The Young's modulus, volume per atom and transverse speed of sound of 8 crystals that contain yttrium are collected here. Each value is the result of a calculation with SevenNet-0 in SevenNet 0.13.0.

```
crystal     structure  Young's modulus (GPa)  volume per atom (Å³)  transverse speed of sound (km/s)
YSc6GaN8          P-1                    249                11.774                             4.501
YTaO4            P2_1                    191                12.251                             3.116
YScTaNbO8          P2                    130                12.653                             2.869
Y3Sc2GaN6          Cm                    208                13.050                             3.862
LaYSi2O7           C2                    122                14.118                             3.289
Y2HfGeO7           Cm                    100                15.497                             2.656
YAl3       Cu3Au type                     82                19.376                             2.921
LaGdY10            Cm                     14                33.011                             1.006
```

As a rule here, the Young's modulus is lower in crystals whose volume per atom is larger. Y3Sc2GaN6 and YTaO4 go against this. Although Y3Sc2GaN6 has the larger volume per atom of the two (13.050 Å³ and 12.251 Å³), its Young's modulus of 208 GPa is higher than the 191 GPa of YTaO4.